## Gap between filled and empty levels and outward shift of the neighbours of point defects in crystals that contain tungsten

Here are 12 point defects in crystals that contain tungsten, each with its gap between filled and empty levels and outward shift of the neighbours. The numbers come from calculations with rVV10, run in the unnamed plane-wave code.

| crystal | crystal structure | defect | gap between filled and empty levels (eV) | mean outward shift of neighbours (Å) |
|---|---|---|---|---|
| WMo3Te7Se | P3m1 | Te vacancy (site 1 of 7), cell of 35 atoms | 0.232 | 0.48 |
| W4Te7Se | Pm | Te-on-W antisite (site 2 of 4), cell of 24 atoms | 0.000 | 0.33 |
| WMoTe2Se2 | P-6m2 | Se-on-W antisite, cell of 24 atoms | 0.061 | 0.12 |
| WMo3Te4Se4 | P3m1 | W-on-Mo antisite (site 3 of 3), cell of 36 atoms | 0.391 | 0.00 |
| W2Mo2Se3S5 | P3m1 | Mo-on-W antisite (next to 3 S and 3 Se), cell of 48 atoms | 0.214 | 0.00 |
| WMo3Te4S4 | P3m1 | W-on-Mo antisite (site 2 of 3), cell of 36 atoms | 0.000 | -0.01 |
| WMoSe2S2 | P3m1 | Mo-on-Se antisite (next to 3 Mo), −1.5% biaxial strain in the (0001) plane, cell of 24 atoms | 0.000 | -0.02 |
| WMoSe3S | Pmn2_1 | Mo-on-S antisite, cell of 24 atoms | 0.000 | -0.04 |
| W3MoTe4Se4 | Pm | Te vacancy (site 1 of 4), cell of 23 atoms | 0.000 | -0.07 |
| W4Se7S | Pm | Se vacancy (site 3 of 7), cell of 23 atoms | 0.381 | -0.08 |
| WMo3Te6Se2 | P3m1 | Se-on-Te antisite (site 5 of 6), cell of 36 atoms | 0.319 | -0.08 |
| WMo3Te8 | Imm2 | Te vacancy (site 3 of 4), cell of 23 atoms | 0.134 | -0.08 |

In this table, the gap between filled and empty levels and the outward shift of the neighbours show no clear relation.